## Results for crystals that contain nitrogen, formation energy and minimum direct gap

For 10 crystals that contain nitrogen I computed the formation energy and minimum direct gap with rev-vdW-DF2 in Quantum ESPRESSO 7.5, and the results are collected in the table below. The mean atomic mass is included for reference and follows from the formula, not from any calculation.

```
crystal    structure  formation energy (eV/atom)  minimum direct gap (eV)  mean atomic mass (u)
B3PN2             Cm                      -0.690                     1.70                 15.24
ScBN2           P3m1                      -0.678                     2.35                 20.95
GaBN2           Pmma                      -0.502                     2.28                 27.14
InB2N3      P6_3/mcm                      -0.570                     2.31                 29.74
AlBN2            R3m                      -1.089                     4.01                 16.45
AlB5N6            Pm                      -1.173                     2.49                 13.76
BN              Fmm2                      -1.363                     4.54                 12.41
BN       zinc blende                      -1.370                     8.90                 12.41
AlB2N3          Amm2                      -1.022                     3.01                 15.10
AlB2N3      P6_3/mmc                       0.091                     2.35                 15.10
```

As a rough rule in this table, the formation energy is lower for crystals whose minimum direct gap is larger, although not every pair follows it. The trend breaks for AlB2N3 (P6_3/mmc) relative to B3PN2, where a larger minimum direct gap (2.35 eV rather than 1.70 eV) comes with a formation energy that is higher, namely 0.091 eV/atom rather than -0.690 eV/atom. Of all the entries, BN (zinc blende) shows the largest minimum direct gap (8.90 eV) and B3PN2 the smallest (1.70 eV).